Calculation record: density of states near the Fermi level and mean nearest-neighbour distance of crystals of four elements

For 14 crystals of four elements, the density of states near the Fermi level and mean nearest-neighbour distance were calculated with r2SCAN, using VASP 6.6.1, and are listed below. The mean atomic mass is taken from the formula, not calculated.

```
crystal,structure,mean atomic mass (u),DOS within 0.2 eV of the Fermi level (states/eV per atom),mean nearest-neighbour distance (Å)
TaNb4CN4,Amm2,62.1,0.311,2.22
CoNi3Si3Ge,Pm,49.0,0.273,2.27
Ti2TaWSi4,Pmm2,71.6,0.434,2.61
InAg2SbO5,P4mm,59.1,0.481,2.13
TaCr2CN2,Amm2,54.2,0.227,2.09
CoPtSiGe,Pmc2_1,88.7,0.201,2.31
PdPtSiGe,P2_1/m,100.6,0.256,2.45
Ga2InBi2As,I-4m2,124.5,0.063,2.67
TiNb4CN4,C2/m,48.8,0.392,2.16
NbSiGeO6,P2,32.2,0.247,1.69
TiGeSnC,P3m1,62.8,0.671,2.19
HfTa2NbMo4,P4/mmm,127.1,0.946,2.80
Mg2CuGeO4,Cm,31.1,0.324,2.00
HgGeSnO,R3m,102.0,0.144,2.26
```

Ordering the crystals by mean nearest-neighbour distance shows that the mean atomic mass is generally higher where the mean nearest-neighbour distance is larger. The tendency does not hold for CoNi3Si3Ge compared with TiGeSnC. Although the mean nearest-neighbour distance of CoNi3Si3Ge is larger, at 2.27 Å against 2.19 Å, its mean atomic mass of 49.0 u is lower than the 62.8 u of TiGeSnC. Of all entries, HfTa2NbMo4 has the largest mean nearest-neighbour distance (2.80 Å) and NbSiGeO6 the smallest mean nearest-neighbour distance (1.69 Å). For CoNi3Si3Ge and CoPtSiGe, the mean nearest-neighbour distance nearly coincides (2.27 Å, 2.31 Å), while the mean atomic mass separates them (49.0 u, 88.7 u).

Some of these crystals exist only on paper. Calculations like these do not show which of them can be made.